## Crystals of four elements: effective electron mass and band gap

Below are 10 crystals of four elements with their effective electron mass and band gap. The values come from PBEsol calculations run in Quantum ESPRESSO. The mean atomic mass is not a calculated result. It follows from the chemical formula.

| crystal | electron mass (mₑ) | mean atomic mass (u) | band gap (eV) |
|---|---|---|---|
| TiSiCO6 (P2) | 2.486 | 20 | 3.78 |
| Ga3As2PO12 (C2) | 0.493 | 32 | 3.37 |
| Ti2GeSnO8 (P-1) | 1.058 | 35 | 1.58 |
| SiGe2SnO8 (Imm2) | 0.252 | 35 | 1.71 |
| Ti4Ni4Si3Ge (P-43m) | 0.875 | 49 | 0.76 |
| TaNbIn2O8 (P2) | 1.164 | 53 | 3.39 |
| Ba3TiSn2O9 (P4/mmm) | 0.250 | 56 | 1.56 |
| NbAg3TeS3 (R3m) | 1.262 | 80 | 1.40 |
| Mg4PbTe4Se (R3m) | 0.646 | 89 | 1.34 |
| ZrCdAu6S6 (R3) | 0.339 | 113 | 0.57 |

As a rule here, the mean atomic mass is lower in crystals whose band gap is larger. TaNbIn2O8 and Ti2GeSnO8 go against this. Although TaNbIn2O8 has the larger band gap of the two (3.39 eV and 1.58 eV), its mean atomic mass of 53 u is higher than the 35 u of Ti2GeSnO8.

The tendency also fails for Ba3TiSn2O9 and Ti4Ni4Si3Ge. With 1.56 eV against 0.76 eV, Ba3TiSn2O9 has the larger band gap, but its mean atomic mass is higher: 56 u compared with 49 u for Ti4Ni4Si3Ge. The band gap ranges from 0.57 eV for ZrCdAu6S6 to 3.78 eV for TiSiCO6. Taken as a group, the 6 crystals that contain oxygen have a mean band gap of 2.56 eV. The remaining crystals have a mean of 1.02 eV.